# Crystals that contain gadolinium: formation energy and net spin moment per atom

Calculations with PBE+U in VASP were carried out for 9 crystals that contain gadolinium. The table gives the resulting formation energy and net spin moment per atom. The mean atomic mass listed in the table is not a calculated result. It follows directly from the chemical formula. It should be recorded that these results do not show which of the crystals can actually be prepared. Some are known only from calculation.

```
crystal     structure  formation energy (eV/atom)  mean atomic mass (u)  net moment per atom (μB)
CaGd4ZnPd2     I4/mcm                      −0.476                118.41                      3.90
Gd2Mn2O7        Fd-3m                      −2.827                 48.76                      1.82
Gd4Ga6Ir7       Im-3m                      −0.705                140.76                      1.67
GdTeO3F           P-1                      −2.878                 58.64                      1.17
Gd2Co12P7         P-6                      −0.786                 58.98                      0.91
Cs2NaGdF6       Fm-3m                      −3.575                 56.00                      0.70
Gd2INCl2         Pbcn                      −2.187                 87.72                      0.00
Li2GdCu9       P4/mbm                      −0.112                 61.92                      0.00
Gd3In2As4        Pnnm                      −0.851                111.23                      0.00
```

For these crystals, knowing the formation energy gives little indication of the net spin moment per atom.